The table below lists the elastic constant C12, formation energy and mean nearest-neighbour distance of 12 crystals of space group I-42d, which I calculated with PET-MAD-S 1.6 in UPET.

\begin{tabular}{lrrr}
\hline
crystal & C12 (GPa) & formation energy (eV/atom) & mean nearest-neighbour distance (Å) \\
\hline
GeSnP2 & 51.28 & 0.1713 & 2.45 \\
CdSnSb2 & 35.20 & -0.0919 & 2.83 \\
CdGeAs2 & 49.65 & -0.1466 & 2.50 \\
CdSnAs2 & 45.45 & -0.1952 & 2.64 \\
Cu2TeS & 77.23 & -0.1982 & 2.31 \\
AgPN2 & 118.65 & -0.2023 & 1.83 \\
ZnSnAs2 & 42.12 & -0.2605 & 2.50 \\
TiSn2N4 & 129.52 & -0.3775 & 1.96 \\
GaCuS2 & 64.58 & -0.7401 & 2.30 \\
YCuTe2 & 42.55 & -0.8511 & 2.70 \\
NaGaS2 & 28.61 & -1.1606 & 2.40 \\
ScAgS2 & 51.61 & -1.3160 & 2.48 \\
\hline
\end{tabular}

If we sort the table by elastic constant C12, NaGaS2 comes at one end with 28.61 GPa and TiSn2N4 at the other with 129.52 GPa. On the whole, crystals with a higher elastic constant C12 have a smaller mean nearest-neighbour distance, though the rule is not strict. Compare CdSnAs2 and NaGaS2. The elastic constant C12 is 45.45 GPa for CdSnAs2 and 28.61 GPa for NaGaS2, the mean nearest-neighbour distance 2.64 Å and 2.40 Å. Here the crystal with the higher elastic constant C12 has the larger mean nearest-neighbour distance, contrary to the trend.